The table below lists the maximum atomic spin moment and gap between filled and empty levels of 8 point defects in crystals that contain sulfur, all calculated with r2SCAN+D3(BJ) in the unnamed plane-wave code.

\begin{tabular}{lrrrr}
\hline
crystal & crystal structure & defect & max. spin moment of an atom (μB) & gap between filled and empty levels (eV) \\
\hline
AlS & P6\_3mc & Sb-doped, cell of 48 atoms & 0.197 & 0.61 \\
Cu2ZnSnS4 & I-42m & Ru-doped, cell of 32 atoms & 1.809 & 0.03 \\
SnS2 & Fd-3m & Ir-doped, cell of 24 atoms & 0.351 & 0.00 \\
GeS2 & Ibam & Bi-doped, cell of 36 atoms & 0.139 & 0.35 \\
SiS2 & P2\_1/c & 6.25\% In & 0.173 & 0.04 \\
GaS & R-3m & Ge-doped, cell of 28 atoms & 0.167 & 0.22 \\
W2Mo3Se7S3 & Cm & W vacancy (next to 3 S and 3 Se), cell of 29 atoms & 0.001 & 0.05 \\
GaIn3Se3S & P3m1 & In-on-Se antisite (site 3 of 3), cell of 32 atoms & 0.138 & 0.00 \\
\hline
\end{tabular}

We looked for a trend between the maximum atomic spin moment and the gap between filled and empty levels here and found none worth stating. For Bi-doped GeS2 the maximum atomic spin moment is 0.139 μB, for the In-on-Se antisite in GaIn3Se3S it is 0.138 μB, almost the same. Their gap between filled and empty levels, on the other hand, is 0.35 eV and 0.00 eV. Among these crystals, the W vacancy in W2Mo3Se7S3 has the smallest maximum atomic spin moment, 0.001 μB, while Ru-doped Cu2ZnSnS4 has the largest maximum atomic spin moment, 1.809 μB.